# The band gaps of crystals that contain lithium

Using CP2K 2026.2 with PBE+D4, the band gaps were calculated for 11 crystals that contain lithium, and the results are gathered in the table. Before these calculations, all structures were relaxed with PBE. Note on the columns: the mean atomic mass is derived from the formula, not from the calculations.

| crystal | structure | band gap (eV) | mean atomic mass (u) |
|---|---|---|---|
| Li2MgSb2O7 | I4/mmm | 0.673 | 32.8 |
| BaLi4N2 | I4_1/amd | 0.785 | 27.6 |
| LiAg5F6 | P-3m1 | 0.000 | 55.0 |
| Li2CO3 | C2/m | 4.507 | 12.3 |
| NaLi7O4 | P-43m | 4.385 | 11.3 |
| LiAg | I4_1/amd | 0.000 | 57.4 |
| NaLiS2 | P6_3/mmc | 1.189 | 23.5 |
| NaLiS2 | P-6m2 | 1.060 | 23.5 |
| Li2Se3C | C2/m | 0.168 | 43.8 |
| NaLiS2 | P3m1 | 0.959 | 23.5 |
| Li2CS3 | C2/m | 0.609 | 20.3 |

- Of the crystals in the table, 3 contain oxygen. Their mean band gap is 3.188 eV, against 0.596 eV for the others.
- Looking down the table, the crystals with a higher mean atomic mass mostly show a smaller band gap.
- Still, there are departures from the trend, such as BaLi4N2 and Li2CS3. Here BaLi4N2 has the higher mean atomic mass, at 27.6 u against 20.3 u, while its band gap is larger, at 0.785 eV against 0.609 eV.

Band gaps calculated with PBE+D4 are usually smaller than measured ones.